In this section I turn to 9 crystals of two elements. Their density of states near the Fermi level and Fermi velocity, as listed below, come from calculations with WC that I carried out in SIESTA 5.4.2. I have included the mean atomic mass for reference. It is taken from the formula, not computed.

| crystal | DOS within 0.2 eV of the Fermi level (states/eV per atom) | mean Fermi velocity (×10⁵ m/s) | mean atomic mass (u) |
|---|---|---|---|
| MnZn (CsCl type) | 0.500 | 2.9 | 60.16 |
| HfN (WC type) | 0.754 | 3.5 | 96.25 |
| CoCu (CsCl type) | 0.849 | 3.2 | 61.24 |
| TaAl (P4/mmm) | 0.383 | 6.0 | 103.97 |
| YTl (CsCl type) | 0.671 | 3.8 | 146.64 |
| ZrN (rock salt) | 0.328 | 10.4 | 52.62 |
| AlAs (rock salt) | 0.400 | 7.4 | 50.95 |
| HgTe (P6_3/mmc) | 0.463 | 3.7 | 164.09 |
| SrBi (Cmcm) | 0.712 | 4.2 | 148.30 |

On the whole, crystals with a higher Fermi velocity have a lower density of states near the Fermi level, although there are exceptions. I note an exception in HfN and MnZn. Although HfN has a higher Fermi velocity (3.5 ×10⁵ m/s) than MnZn (2.9 ×10⁵ m/s), its density of states near the Fermi level of 0.754 states/eV per atom is higher than the 0.500 states/eV per atom found for MnZn. The density of states near the Fermi level ranges from 0.328 states/eV per atom for ZrN to 0.849 states/eV per atom for CoCu.